A table of point defects in crystals that contain carbon with distance to the site's neighbours, change in volume per atom and density of states near the Fermi level

So we have 7 point defects in crystals that contain carbon. For each, the table shows the distance to the site's neighbours, change in volume per atom and density of states near the Fermi level, calculated with PBEsol. The code was VASP.

| crystal | crystal structure | defect | mean distance to neighbours (Å) | change in volume (%) | DOS within 0.4 eV of the Fermi level (states/eV per atom) |
|---|---|---|---|---|---|
| Si5Ge2SnC2 | R3m | 25% B | 2.0750 | 1.5 | 0.25 |
| TiWC | P3m1 | Mg-doped, cell of 27 atoms | 2.2070 | 0.5 | 0.49 |
| Ti3NbC2 | Imm2 | 8.33% Ta | 2.1356 | 0.1 | 0.63 |
| NbW2CN2 | Cm | 25% Ta | 2.1977 | 0.0 | 0.28 |
| HfMoCN | P-6 | W-doped, cell of 36 atoms | 2.1312 | 0.0 | 0.31 |
| Ta4CN | P-3m1 | O-doped, cell of 24 atoms | 2.2121 | -0.2 | 0.40 |
| Zr3CN2 | P-6m2 | 5.56% Mo | 2.2222 | -1.1 | 0.26 |

For the density of states near the Fermi level, the two ends are Ti3NbC2 with 8.33% Ta at 0.63 states/eV per atom and Si5Ge2SnC2 with 25% B at 0.25 states/eV per atom. In this set of crystals, the distance to the site's neighbours and the density of states near the Fermi level don't show a clear connection. Ti3NbC2 with 8.33% Ta and W-doped HfMoCN have nearly equal distances to the site's neighbours, 2.1356 Å and 2.1312 Å. Their densities of states near the Fermi level differ clearly, 0.63 states/eV per atom and 0.31 states/eV per atom.